This table holds the ionisation energy, mean nearest-neighbour distance, surface energy and band gap of 11 films with (110) faces that contain selenium. All values were computed in the unnamed plane-wave code at the PBEsol level.

| crystal | crystal structure | film | ionisation energy (eV) | mean nearest-neighbour distance (Å) | surface energy (J/m²) | band gap (eV) |
|---|---|---|---|---|---|---|
| Bi2SeO6(110) | Ccce | 10.7 Å | 6.6 | 1.9002 | 0.263 | 2.584 |
| NaLiAl2Se4(110) | C222_1 | 13.2 Å | 5.5 | 2.4179 | 0.298 | 2.394 |
| KNaSe(110) | half-Heusler | 7.7 Å | 4.0 | 3.0242 | 0.256 | 1.774 |
| Cd2SeS(110) | I-42d | 6.3 Å | 5.7 | 2.4982 | 0.412 | 1.606 |
| BaSe(110) | rock salt | 11.6 Å | 3.8 | 3.1810 | 0.672 | 1.439 |
| Pb4TeSe2S(110) | P4mm | 6.1 Å | 4.4 | 2.7890 | 0.164 | 1.032 |
| Pb5Te4Se(110) | I4/mmm | 12.8 Å | 4.6 | 3.0286 | 0.163 | 0.879 |
| SnPb4Se5(110) | I4/mmm | 12.1 Å | 4.2 | 2.8330 | 0.239 | 0.630 |
| PbSe(110) | rock salt | 17.5 Å | 4.7 | 2.9089 | 0.421 | 0.627 |
| InCuSe2(110) | I-42d | 6.1 Å | 5.1 | 2.3986 | 0.392 | 0.611 |
| GeSe2(110) | Pa-3 | 9.6 Å | 4.5 | 2.4405 | 0.239 | 0.503 |

On the whole, the mean nearest-neighbour distance falls as the ionisation energy rises: where the ionisation energy is higher, the mean nearest-neighbour distance tends to be smaller. This does not hold for Pb5Te4Se(110) against SnPb4Se5(110). With 4.6 eV its ionisation energy is higher than the 4.2 eV of SnPb4Se5(110), but its mean nearest-neighbour distance is larger: 3.0286 Å compared with 2.8330 Å. No crystal here has a mean nearest-neighbour distance above that of BaSe(110), which is 3.1810 Å, and none has one below that of Bi2SeO6(110), which is 1.9002 Å.